**Calculated bulk modulus, Young's modulus and formation energy for crystals of space group C2**

Listed below are 9 crystals of space group C2 together with their bulk modulus, Young's modulus and formation energy, each obtained from a MACE-MPA-0 calculation in MACE 0.3.16.

| crystal | bulk modulus (GPa) | Young's modulus (GPa) | formation energy (eV/atom) |
|---|---|---|---|
| Mg2Zn3CdO6 | 110.84 | 99 | -1.884 |
| YSc2Al2GaN6 | 193.47 | 236 | -1.216 |
| AuPdSn4Bi4 | 25.71 | 26 | -0.116 |
| CoNiCu | 176.85 | 213 | 0.087 |
| Al8Cu3Ru | 113.43 | 112 | -0.269 |
| TiTa2Si4Ge2 | 199.04 | 324 | -0.413 |
| Al5Sb2AsP2 | 73.09 | 89 | -0.383 |
| Si2Ge5Sn2Pb | 48.54 | 56 | 0.109 |
| TiGe2O6 | 24.46 | 47 | -2.260 |

The highest Young's modulus in the table belongs to TiTa2Si4Ge2 (324 GPa). The lowest Young's modulus belongs to AuPdSn4Bi4 (26 GPa). As a rule, though not without exceptions, the crystals with a higher Young's modulus are also those with a higher bulk modulus. TiGe2O6 and AuPdSn4Bi4 illustrate an exception: the Young's modulus of TiGe2O6 (47 GPa) is higher than that of AuPdSn4Bi4 (26 GPa), but the bulk modulus of TiGe2O6 (24.46 GPa) is lower than that of AuPdSn4Bi4 (25.71 GPa).